The following table contains calculated values of band gaps for 15 crystals of space group P2_1/m that contain tin. The calculations were carried out in VASP 6.6.1 with r2SCAN. The crystal structures used here had been relaxed beforehand with a different method, PBEsol. The mean atomic mass is not calculated in the same way as the other columns. It is obtained from the formula alone.

```
crystal,mean atomic mass (u),band gap (eV)
InAg2Sn,112.3,0.0
CuAg5Sn2,105.0,0.0
NiPdSn2,100.6,0.0
Sn2SeS,87.1,0.6
Ge3Sn,84.1,0.0
NiCu2Sn,76.1,0.0
Sn3P2N2,63.7,0.3
GeSnO2,55.8,0.4
ZnSnO2,54.0,1.1
MgSnO2,43.8,2.0
GeSnO4,42.6,2.0
Ag2SiSnCO7,40.5,2.1
K2SiSnCO7,29.1,4.0
Na2SiSnCO7,26.4,3.9
Li2SiSnCO7,23.7,4.0
```

A larger band gap mostly goes with a lower mean atomic mass in this table, but not in every case. An exception to this tendency is formed by Sn2SeS and NiCu2Sn. The band gap of Sn2SeS is larger (0.6 eV against 0.0 eV), yet its mean atomic mass (87.1 u) is higher than that of NiCu2Sn (76.1 u). A single element is replaced by the next one down its group in the series Li2SiSnCO7 4.0 eV, Na2SiSnCO7 3.9 eV, K2SiSnCO7 4.0 eV. Here the band gap does not change in one direction throughout.